**Point defects in crystals that contain selenium: density of states near the Fermi level and maximum shift of a host atom**

This table covers 6 point defects in crystals that contain selenium. For each crystal it gives density of states near the Fermi level and maximum shift of a host atom. The values come from PBE+D3(BJ) calculations run in GPAW.

| crystal | crystal structure | defect | DOS within 0.4 eV of the Fermi level (states/eV per atom) | max. shift of a host atom (Å) |
|---|---|---|---|---|
| ZrTeSe | P3m1 | Se interstitial, cell of 28 atoms | 0.36 | 0.436 |
| TiSnSe4 | P2/m | Sn-on-Se antisite (next to 2 Sn and 1 Ti), cell of 24 atoms | 0.32 | 0.496 |
| TaMo3Se8 | P-6m2 | Se-on-Mo antisite (site 2 of 2), cell of 36 atoms | 0.31 | 0.203 |
| VMoSe2S2 | P3m1 | S-on-Se antisite (next to 3 Mo), cell of 24 atoms | 0.28 | 0.025 |
| HfTeSe | P3m1 | Se-on-Te antisite, cell of 27 atoms | 0.20 | 0.037 |
| ZrTiSe2S2 | P-3m1 | S-on-Se antisite, cell of 24 atoms | 0.19 | 0.025 |

In this table, a larger maximum shift of a host atom tends to go with a higher density of states near the Fermi level. The tendency has exceptions. The tendency does not hold for every pair. For the Sn-on-Se antisite in TiSnSe4, the maximum shift of a host atom is larger than for the Se interstitial in ZrTeSe (0.496 Å and 0.436 Å), but the density of states near the Fermi level is lower (0.32 states/eV per atom and 0.36 states/eV per atom).